Films with (11-20) faces: surface energy and band gap

This table covers 10 films with (11-20) faces. For each crystal it gives the surface energy and band gap. The values come from calculations with PBE, run in GPAW.

| crystal | crystal structure | film | surface energy (J/m²) | band gap (eV) |
|---|---|---|---|---|
| Sr2AgAuBi2(11-20) | P-6m2 | 7.4 Å | 0.6 | 0.00 |
| YZn4Au(11-20) | P6/mmm | 8.8 Å | 1.0 | 0.00 |
| LuSi2(11-20) | P6/mmm | 10.2 Å | 0.5 | 0.00 |
| GaAlN2(11-20) | P3m1 | 4.8 Å | 2.1 | 1.53 |
| CaMg(11-20) | R-3m | 11.1 Å | 0.5 | 0.00 |
| AlNiCu(11-20) | P3m1 | 5.4 Å | 1.4 | 0.00 |
| InSb(11-20) | wurtzite | 4.7 Å | 0.3 | 1.40 |
| InBP2(11-20) | R3m | 3.7 Å | 0.1 | 1.17 |
| AlGa2SbP2(11-20) | P3m1 | 8.1 Å | 0.6 | 1.02 |
| TiAl(11-20) | WC type | 7.2 Å | 1.5 | 0.00 |

- Among these crystals, the surface energy is highest for GaAlN2(11-20) (2.1 J/m²). It is lowest for InBP2(11-20) (0.1 J/m²).
- Sorting these crystals by surface energy gives no clear pattern in the band gap.
- 4 crystals in the table contain aluminium. Their mean surface energy is 1.4 J/m². The mean for the other crystals is 0.5 J/m².